## Overview of bulk modulus and linear thermal expansion coefficient at 300 K in crystals with the fcc structure

Below are the bulk modulus and linear thermal expansion coefficient at 300 K of 10 crystals with the fcc structure. All values were calculated with PBE using VASP.

| crystal | bulk modulus (GPa) | linear thermal expansion at 300 K (×10⁻⁶/K) |
|---|---|---|
| Li | 14 | 38.44 |
| Ca | 18 | 20.93 |
| Al | 78 | 20.50 |
| Zr | 90 | 8.00 |
| Cu | 139 | 16.35 |
| Au | 140 | 18.57 |
| Pd | 168 | 12.28 |
| Pt | 250 | 9.56 |
| Rh | 259 | 8.83 |
| Ir | 351 | 6.81 |

Linear thermal expansion coefficient at 300 K ranges from 6.81 ×10⁻⁶/K for Ir to 38.44 ×10⁻⁶/K for Li. In most cases, the crystals whose bulk modulus is higher have a smaller linear thermal expansion coefficient at 300 K. One exception is Pd: its bulk modulus is higher than that of Zr (168 GPa against 90 GPa), yet its linear thermal expansion coefficient at 300 K is larger (12.28 ×10⁻⁶/K against 8.00 ×10⁻⁶/K).